## Elastic constant C13 and mean nearest-neighbour distance in a set of crystals that contain sodium

Here we look at 12 crystals that contain sodium. Their elastic constant C13 and mean nearest-neighbour distance were calculated with PET-OMat-S in UPET 0.3.1 and are given in the table.

| crystal | C13 (GPa) | mean nearest-neighbour distance (Å) |
|---|---|---|
| Na3I2Br (P-6m2) | 8 | 3.173 |
| NaLi6Sc (R-3m) | 9 | 2.990 |
| NaCdSb (P4/nmm) | 15 | 3.075 |
| Na2PbPN (P4/mmm) | 23 | 2.510 |
| NaLaCu10 (P6/mmm) | 72 | 2.564 |
| NaIrS2 (P-3m1) | 36 | 2.539 |
| NaCuS (P4/nmm) | 33 | 2.588 |
| Na2AlGaS4 (I-4) | 32 | 2.406 |
| Na2Pt (P6_3/mmc) | 11 | 2.926 |
| NaAuSe (P4/nmm) | 27 | 2.915 |
| Na2SnPb (P6_3/mmc) | 9 | 3.166 |
| NaLi2LaSb2 (P-3m1) | 19 | 2.942 |

The elastic constant C13 and the mean nearest-neighbour distance mostly move in opposite directions here. Not every pair fits. NaLaCu10 has an elastic constant C13 of 72 GPa and Na2AlGaS4 one of 32 GPa, so the elastic constant C13 of NaLaCu10 is higher, but the mean nearest-neighbour distance of NaLaCu10 is larger: 2.564 Å, compared with 2.406 Å for Na2AlGaS4. NaCuS and Na2PbPN are another exception: NaCuS has the higher elastic constant C13 (33 GPa against 23 GPa), yet its mean nearest-neighbour distance is larger, at 2.588 Å compared with 2.510 Å. The highest elastic constant C13 belongs to NaLaCu10 (72 GPa). The lowest elastic constant C13 belongs to Na3I2Br (8 GPa).